## Computed maximum shift of a host atom, defect formation energy and outward shift of the neighbours for point defects in crystals that contain antimony

With MACE-MPA-0 in MACE 0.3.16, the maximum shift of a host atom, defect formation energy and outward shift of the neighbours were calculated for 12 point defects in crystals that contain antimony. The table collects the results.

| crystal | crystal structure | defect | max. shift of a host atom (Å) | defect formation energy (eV) | mean outward shift of neighbours (Å) |
|---|---|---|---|---|---|
| GaBSb2 | R3m | Ga vacancy, cell of 27 atoms | 0.457 | 0.255 | -0.304 |
| KBa4Sb3O | I4/mcm | O vacancy, cell of 35 atoms | 0.343 | 5.305 | 0.336 |
| RuSb2 | Pnnm | Sb-on-Ru antisite, −2.4% biaxial strain in the (001) plane, cell of 24 atoms | 0.280 | 2.142 | 0.232 |
| InAg9SnSb | P4mm | Ag vacancy (next to 8 Ag, 2 In and 2 Sn), cell of 23 atoms | 0.093 | 0.438 | -0.032 |
| In2SbP | R3m | Sb-on-P antisite, cell of 28 atoms | 0.272 | 0.031 | 0.216 |
| LiPd2Sb | Heusler | Li-on-Pd antisite, cell of 32 atoms | 0.029 | -0.016 | 0.024 |
| ScBi2SbTe4Se2 | – | Te vacancy (next to 3 Bi, 2 Sb and 1 Sc), sheet, cell of 19 atoms | 0.319 | 1.772 | -0.092 |
| Al3Ga2Sb5 | Cm | Al-on-Ga antisite (site 2 of 2), cell of 30 atoms | 0.006 | -0.004 | 0.002 |
| AlGa5Sb6 | P3m1 | Sb vacancy (site 4 of 6), cell of 35 atoms | 1.154 | 2.441 | -0.216 |
| Ga5Sb2AsP2 | Cm | Ga-on-Sb antisite (site 2 of 2), cell of 30 atoms | 0.229 | 0.664 | -0.169 |
| CdSb2O6 | P-31m | Sb vacancy, cell of 26 atoms | 0.407 | 12.367 | -0.087 |
| AlInSbAs | R3m | Sb-on-Al antisite, cell of 28 atoms | 0.215 | 1.444 | 0.213 |

The highest defect formation energy in the table belongs to the Sb vacancy in CdSb2O6, at 12.367 eV, and the lowest to the Li-on-Pd antisite in LiPd2Sb, at -0.016 eV. Crystals with a higher defect formation energy mostly have a larger maximum shift of a host atom as well, though the rule does not hold for every pair. One exception is the Sb-on-Ru antisite in RuSb2: its defect formation energy is higher than that of the Ga vacancy in GaBSb2 (2.142 eV against 0.255 eV), yet its maximum shift of a host atom is smaller, at 0.280 Å against 0.457 Å. All defects are taken as neutral. Their energies refer to exchange of atoms with the pure elements.